## Films that contain germanium: surface energy and mean nearest-neighbour distance

Calculated surface energy and mean nearest-neighbour distance are given for 13 films that contain germanium, using LDA as implemented in the unnamed code.

| crystal | crystal structure | film | surface energy (J/m²) | mean nearest-neighbour distance (Å) |
|---|---|---|---|---|
| Si3Ge3Sn2C2(11-20) | R3m | 5.6 Å | 0.685 | 2.12 |
| Mg4SiGe(101) | P4/mmm | 7.2 Å | 0.695 | 2.68 |
| CaGe(001) | Cmcm | 3.9 Å | 0.956 | 2.70 |
| Si4Ge3C(010) | Cm | 9.2 Å | 1.062 | 2.11 |
| Si3GeSnC3(11-20) | P3m1 | 6.7 Å | 1.148 | 1.92 |
| GeO2(0001) | P3_121 | 9.4 Å | 1.155 | 1.73 |
| Si2Ge3C(100) | Imm2 | 9.1 Å | 1.256 | 2.04 |
| LaCo2Ge(11-20) | R-3m | 4.0 Å | 1.657 | 2.28 |
| NiPdGe2(010) | Pmc2_1 | 5.9 Å | 1.835 | 2.38 |
| TiGe2(100) | Fddd | 6.2 Å | 1.946 | 2.52 |
| NiPtSiGe(100) | P2_1 | 10.8 Å | 1.972 | 2.32 |
| Pt2SiGe(010) | Pmc2_1 | 11.9 Å | 2.067 | 2.39 |
| NiGe(100) | Pnma | 10.5 Å | 2.196 | 2.31 |

Across the set, surface energy spans 0.685 J/m² (Si3Ge3Sn2C2(11-20)) to 2.196 J/m² (NiGe(100)). The tabulated values show no consistent link between surface energy and mean nearest-neighbour distance.

Among the 3 crystals that contain nickel, the mean surface energy is 2.001 J/m². For all others it is 1.263 J/m². The surface energy barely separates Si3Ge3Sn2C2(11-20) (0.685 J/m²) from Mg4SiGe(101) (0.695 J/m²), whereas the mean nearest-neighbour distance does (2.12 Å versus 2.68 Å).